# Calculated density, volume per atom and cohesive energy of crystals of three elements

The density, volume per atom and cohesive energy shown here for 6 crystals of three elements come from PBE calculations run in the unnamed plane-wave code.

\begin{tabular}{lrrrr}
\hline
crystal & structure & density (g/cm³) & volume per atom (Å³) & cohesive energy (eV/atom) \\
\hline
In3SbTe2 & Immm & 6.61 & 30.2 & 2.6 \\
GeSb2Te4 & R-3m & 6.42 & 30.5 & 2.7 \\
ZnSnP2 & I-42d & 4.39 & 23.2 & 3.0 \\
LiGeN & P6\_3mc & 4.18 & 12.4 & 3.8 \\
ZrSiO & P4/nmm & 5.59 & 13.4 & 6.4 \\
HfSiO4 & I4\_1/amd & 6.76 & 11.1 & 7.0 \\
\hline
\end{tabular}

The volume per atom and the cohesive energy mostly move in opposite directions, so a larger volume per atom usually means a lower cohesive energy. GeSb2Te4 and In3SbTe2 go against the trend. With 30.5 Å³ against 30.2 Å³, GeSb2Te4 has the larger volume per atom, yet its cohesive energy of 2.7 eV/atom is higher than the 2.6 eV/atom of In3SbTe2. At 7.0 eV/atom, the cohesive energy of HfSiO4 is the highest cohesive energy here. The lowest cohesive energy is that of In3SbTe2, at 2.6 eV/atom.

Volumes from PBE tend to be a little larger than measured ones, which makes the densities slightly too low.